## Table of calculated outward shift of the neighbours and maximum shift of a host atom for point defects in crystals that contain thallium

The outward shift of the neighbours and maximum shift of a host atom reported here for 10 point defects in crystals that contain thallium are calculated values. They were obtained with GPAW, using PBEsol.

| crystal | crystal structure | defect | mean outward shift of neighbours (Å) | max. shift of a host atom (Å) |
|---|---|---|---|---|
| Al3Tl3SbAs2P3 | P31m | Tl vacancy (next to 3 P and 1 Sb), cell of 35 atoms | -0.30 | 0.3 |
| Na6TlBi | R-3m | Na vacancy (next to 1 Bi, 10 Na and 3 Tl), cell of 31 atoms | -0.20 | 1.1 |
| TlBiSe2 | R-3m | Bi-on-Tl antisite, +1.2% biaxial strain in the (0001) plane, cell of 28 atoms | -0.18 | 0.2 |
| Ga2Tl2Te3Se | Fmm2 | Te vacancy (site 2 of 2), cell of 31 atoms | -0.17 | 0.4 |
| Li5Tl2 | R-3m | Li vacancy (site 2 of 3), cell of 27 atoms | -0.05 | 0.2 |
| TlMo3Te3 | P6_3/m | Te-on-Tl antisite, cell of 28 atoms | -0.02 | 0.1 |
| CsTlICl | P4mm | Cs vacancy, cell of 31 atoms | 0.12 | 0.2 |
| InTlS2 | R-3m | In vacancy, cell of 27 atoms | 0.19 | 0.2 |
| LaTlSe2 | R-3m | La vacancy, cell of 27 atoms | 0.29 | 0.3 |
| ZnTl2GeSe4 | I-42m | Ge vacancy, cell of 31 atoms | 0.35 | 0.6 |

The maximum shift of a host atom ranges from 0.1 Å for the Te-on-Tl antisite in TlMo3Te3 to 1.1 Å for the Na vacancy in Na6TlBi. Within this set, the maximum shifts of a host atom and outward shifts of the neighbours show no evident correlation.